# Table of formation energy and volume per atom for crystals of space group P3m1

For 11 crystals of space group P3m1, the formation energy and volume per atom below were calculated with rev-vdW-DF2 using VASP.

```json
[
  {"crystal": "ScGaGe2Te5", "formation energy (eV/atom)": -0.417, "volume per atom (Å³)": 27.9},
  {"crystal": "ZrMoTe3S", "formation energy (eV/atom)": -0.700, "volume per atom (Å³)": 25.7},
  {"crystal": "Ge2Te5SeC", "formation energy (eV/atom)": 0.453, "volume per atom (Å³)": 25.2},
  {"crystal": "SiPI", "formation energy (eV/atom)": -0.085, "volume per atom (Å³)": 24.0},
  {"crystal": "GeSnSe2S2", "formation energy (eV/atom)": -0.291, "volume per atom (Å³)": 23.0},
  {"crystal": "Ta3WTe2Se6", "formation energy (eV/atom)": -0.587, "volume per atom (Å³)": 23.0},
  {"crystal": "WPbSeS3", "formation energy (eV/atom)": -0.184, "volume per atom (Å³)": 21.8},
  {"crystal": "Pt5TeSe8S", "formation energy (eV/atom)": -0.373, "volume per atom (Å³)": 20.6},
  {"crystal": "Re2W2Se7S", "formation energy (eV/atom)": -0.355, "volume per atom (Å³)": 20.0},
  {"crystal": "GaB3Sb2N2", "formation energy (eV/atom)": 0.295, "volume per atom (Å³)": 12.7},
  {"crystal": "ScAl3B2N6", "formation energy (eV/atom)": -1.127, "volume per atom (Å³)": 9.6}
]
```

The formation energy shows no clear dependence on the volume per atom in these data.